For 11 point defects in crystals that contain sulfur, the following table gives the maximum gap near the Fermi level and distance to the site's neighbours. These values come from calculations with PBEsol, carried out in GPAW.

```
crystal	crystal structure	defect	max. gap near the Fermi level (eV)	mean distance to neighbours (Å)
InS	–	25% Ge, sheet	0.252	2.437
TiSeS	–	14.3% Fe, sheet	0.323	2.363
Cd5Se2S3	R3m	Te-doped, cell of 30 atoms	0.372	2.745
GeSnSe2S2	–	25% Ga, sheet	0.384	2.553
Ga2In2SeS3	–	12.5% Ge, sheet	1.343	2.488
GeS2	–	12.5% In, sheet	1.413	2.463
WSeS	–	14.3% Bi, sheet	1.428	2.877
TaCu3S4	P-43m	25% As	1.532	2.450
MoS2	–	25% Re, sheet	1.722	2.383
ZnS	zinc blende	6.25% Br	1.946	2.630
GaS	–	Se-doped, sheet, cell of 36 atoms	2.446	2.452
```

No clear trend emerges when the maximum gap near the Fermi level is set against the distance to the site's neighbours for the crystals listed here. InS with 25% Ge and TaCu3S4 with 25% As have nearly the same distance to the site's neighbours, 2.437 Å and 2.450 Å, yet their maximum gap near the Fermi level differs clearly, at 0.252 eV and 1.532 eV respectively.